Calculated volume per atom, formation energy and net spin moment per atom of crystals that contain nickel

Below are 11 crystals that contain nickel with their volume per atom, formation energy and net spin moment per atom. All values were calculated with PBE using VASP.

| crystal | structure | volume per atom (Å³) | formation energy (eV/atom) | net moment per atom (μB) |
|---|---|---|---|---|
| Y3Ni3Sb4 | I-43d | 21.35 | −0.81 | 0.00 |
| YCo2NiSn2 | P-62m | 17.37 | −0.30 | 0.16 |
| LuNiGe2 | Immm | 17.21 | −0.65 | 0.00 |
| ScMnGa2Ni | P4/nmm | 15.79 | −0.36 | 0.00 |
| HfNiSi | Pnma | 14.64 | −0.89 | 0.00 |
| V3Ni2Ge3 | Cmcm | 13.72 | −0.22 | 0.00 |
| Ni2Pt | CdI2 type | 12.82 | −0.01 | 0.53 |
| Fe2Ni8PdPt | Pm | 11.91 | −0.06 | 0.95 |
| CrNiPd2B2 | C222 | 11.77 | 0.00 | 0.24 |
| Mn3NiSi2 | Pmc2_1 | 11.54 | −0.32 | 0.97 |
| Fe2Ni3 | P-3m1 | 11.25 | 0.02 | 1.42 |

The formation energy and the net spin moment per atom mostly move together, so a higher formation energy usually means a larger net spin moment per atom. CrNiPd2B2 doesn't follow this tendency: its formation energy is higher than that of Mn3NiSi2 (0.00 eV/atom against −0.32 eV/atom), yet its net spin moment per atom is smaller (0.24 μB against 0.97 μB). Fe2Ni3 comes out on top for formation energy with 0.02 eV/atom, while HfNiSi sits at the bottom with −0.89 eV/atom. Volumes from PBE tend to be a little larger than measured ones, which makes the densities slightly too low.